Here are 10 crystals of three elements. Their effective electron mass, effective hole mass and minimum direct gap were calculated with PBE+D3 in Quantum ESPRESSO 7.5. The structures were relaxed with PBE beforehand. The mean atomic mass column is taken from the formula, not calculated.

```json
[
  {"crystal": "KBiO2 (R-3m)", "electron mass (mₑ)": 0.353, "mean atomic mass (u)": 70.02, "hole mass (mₑ)": 2.20, "minimum direct gap (eV)": 1.7},
  {"crystal": "Ge2N2O (Cmc2_1)", "electron mass (mₑ)": 0.314, "mean atomic mass (u)": 37.85, "hole mass (mₑ)": 1.52, "minimum direct gap (eV)": 2.6},
  {"crystal": "Al2CS (R3m)", "electron mass (mₑ)": 0.333, "mean atomic mass (u)": 24.51, "hole mass (mₑ)": 0.48, "minimum direct gap (eV)": 1.8},
  {"crystal": "Zn4CdS5 (I-4m2)", "electron mass (mₑ)": 0.160, "mean atomic mass (u)": 53.42, "hole mass (mₑ)": 0.36, "minimum direct gap (eV)": 1.7},
  {"crystal": "MgZnSe2 (R3m)", "electron mass (mₑ)": 0.129, "mean atomic mass (u)": 61.91, "hole mass (mₑ)": 0.32, "minimum direct gap (eV)": 1.5},
  {"crystal": "MgSiAs2 (Pna2_1)", "electron mass (mₑ)": 0.389, "mean atomic mass (u)": 50.56, "hole mass (mₑ)": 0.27, "minimum direct gap (eV)": 1.5},
  {"crystal": "AlInP2 (P-4m2)", "electron mass (mₑ)": 0.150, "mean atomic mass (u)": 50.94, "hole mass (mₑ)": 0.24, "minimum direct gap (eV)": 1.5},
  {"crystal": "Zn4CdSe5 (I-4m2)", "electron mass (mₑ)": 0.080, "mean atomic mass (u)": 76.88, "hole mass (mₑ)": 0.20, "minimum direct gap (eV)": 0.9},
  {"crystal": "Al2SbAs (R3m)", "electron mass (mₑ)": 0.084, "mean atomic mass (u)": 62.66, "hole mass (mₑ)": 0.18, "minimum direct gap (eV)": 0.4},
  {"crystal": "GaInP2 (P-4m2)", "electron mass (mₑ)": 0.066, "mean atomic mass (u)": 61.62, "hole mass (mₑ)": 0.14, "minimum direct gap (eV)": 0.7}
]
```

A larger minimum direct gap usually goes with a larger effective hole mass. Al2CS and KBiO2 go against this: Al2CS has the larger minimum direct gap (1.8 eV vs 1.7 eV), yet its effective hole mass is smaller (0.48 mₑ vs 2.20 mₑ). The minimum direct gap ranges from 0.4 eV for Al2SbAs to 2.6 eV for Ge2N2O.